### A table of band gap, Young's modulus and effective electron mass for crystals that contain silicon

VASP 6.6.1 calculations at the PBE+D3(BJ) level supplied the band gap, Young's modulus and effective electron mass of the 7 crystals that contain silicon collected here. The mean atomic mass column is read off the formula, not computed in the runs.

```
crystal           band gap (eV)  Young's modulus (GPa)  mean atomic mass (u)  electron mass (mₑ)
SiO2 (I4/mcm)               4.8                   69.0                  20.0                0.47
SiGeCO2 (C222_1)            2.1                  132.7                  28.9                0.53
ZnSiN2 (R3m)                0.7                  236.8                  30.4                0.22
ZnSiN2 (P3m1)               0.7                  239.8                  30.4                0.23
SiGeS4 (P-4m2)              1.4                   49.3                  38.2                0.42
Mg2SiSe6S (R3)              0.9                   46.7                  58.3                1.20
SiPbS4 (P-4m2)              0.6                   40.0                  60.6                0.19
```

As a rule, though not without exceptions, the mean atomic mass is lower where the Young's modulus is higher. The rule does not hold for every pair. ZnSiN2 (P3m1) has a higher Young's modulus than SiO2 (239.8 GPa against 69.0 GPa), yet a higher mean atomic mass (30.4 u against 20.0 u). Averaged over the 3 crystals that contain sulfur, the Young's modulus comes to 45.3 GPa. For the others it is 169.6 GPa.